This page gathers mean nearest-neighbour distance and electron affinity for 13 films that contain oxygen. None of these numbers are measured. They come from PBE calculations run in VASP 6.6.1.

```
crystal	crystal structure	film	mean nearest-neighbour distance (Å)	electron affinity (eV)
Tl6TeO6(0001)	R-3	11.2 Å	2.17	2.562
MgZrO3(11-20)	R3c	8.0 Å	2.01	2.913
HfGeN2O(010)	Cc	6.2 Å	1.83	3.160
ZrSiO4(001)	I4_1/a	5.3 Å	1.74	3.283
Hf3W2O10(001)	–	8 Å, W at the surface	1.95	3.550
Ce2ZrO6(10-10)	P-3m1	13.2 Å	2.17	3.618
ZrHfTi2O8(100)	I-4m2	3.4 Å	1.87	3.752
Lu2SeO2(0001)	–	12 Å, Se at the surface	2.38	4.859
SiO2(0001)	P3_121	5.5 Å	1.58	4.867
TiO2(100)	P4_2/mnm	13.9 Å	1.88	5.394
ZnSnO3(001)	C2/m	6.0 Å	1.96	5.745
CdSnO3(001)	Pnma	11.1 Å	2.12	5.993
GeSnO4(010)	P2_1/c	9.9 Å	1.90	6.574
```

GeSnO4(010) comes out on top in electron affinity, at 6.574 eV, while Tl6TeO6(0001) sits at the bottom with 2.562 eV. Sorting by mean nearest-neighbour distance does not bring any clear order into electron affinity for this set. The 3 crystals that contain tin have a mean electron affinity of 6.104 eV. For the others the mean is 3.796 eV.